# Project table of crystals that contain tellurium with effective hole mass, minimum direct gap and effective electron mass

We ran LDA calculations in Quantum ESPRESSO 7.5 on 7 crystals that contain tellurium and collected their effective hole mass, minimum direct gap and effective electron mass in the table below. The crystal structures were relaxed beforehand with PBE+D3(BJ), not with the method used for these values.

```
crystal     structure  hole mass (mₑ)  minimum direct gap (eV)  electron mass (mₑ)
MoTeSe         P6_3mc           1.018                      1.3                 0.5
Al4TeSe2S         R3m           0.301                      1.1                 0.4
Mo2TeSe3         P3m1           1.136                      1.1                 0.5
W2Mo2TeSe7       P3m1           1.234                      1.0                 0.7
W4Te3Se5         P3m1           1.125                      1.0                 0.5
Mo4Te3Se5        P3m1           1.159                      0.9                 0.6
Ga4TeSe2S         R3m           0.300                      0.4                 0.1
```

No crystal in the table has an effective electron mass above that of W2Mo2TeSe7 (0.7 mₑ) or below that of Ga4TeSe2S (0.1 mₑ). There is a rough trend in the table: a larger effective electron mass mostly comes with a larger effective hole mass. If we take only the 4 crystals that contain molybdenum, the effective electron mass averages 0.6 mₑ. Over the remaining crystals it averages 0.3 mₑ. Keep in mind that these calculations say nothing about whether every one of these crystals can actually be made. Some exist only on paper.